The table gives effective electron mass and band gap of 13 crystals of space group C2. These are calculated values, obtained with mBJ in VASP. Geometry relaxation was done with a different method, r2SCAN, before these calculations. Unlike the other columns, mean atomic mass is not a calculated value. It is set by the formula.

\begin{tabular}{lrrr}
\hline
crystal & mean atomic mass (u) & electron mass (mₑ) & band gap (eV) \\
\hline
Cu5Au3O4 & 81 & 1.1 & 0.5 \\
Mg3Zn3In4N8 & 47 & 0.1 & 0.9 \\
TiHg4GeSe8 & 111 & 0.4 & 1.3 \\
Mg2GeSnAs2P2 & 56 & 0.2 & 1.9 \\
AlAgTeS & 74 & 0.3 & 1.9 \\
MgZn2CdO4 & 41 & 0.4 & 2.6 \\
AlGa3Cd2S8 & 51 & 0.3 & 3.6 \\
Li4ZrTiO6 & 22 & 1.4 & 4.1 \\
Y2TaNbO8 & 48 & 3.3 & 4.5 \\
MgGe2SnO7 & 36 & 0.4 & 4.7 \\
SnC3O8 & 24 & 0.9 & 4.8 \\
LuYSi2O7 & 39 & 2.0 & 7.1 \\
Si2GeO6 & 25 & 0.6 & 7.4 \\
\hline
\end{tabular}

Si2GeO6 has the largest band gap in the table, at 7.4 eV. Cu5Au3O4 has the smallest, at 0.5 eV. In most cases, a larger band gap goes with a lower mean atomic mass. LuYSi2O7 and Li4ZrTiO6 go against this. LuYSi2O7 has the larger band gap (7.1 eV against 4.1 eV), yet its mean atomic mass is higher: 39 u against 22 u. For crystals that contain oxygen (8 of them), the average band gap is 4.5 eV. For the others it is 1.9 eV.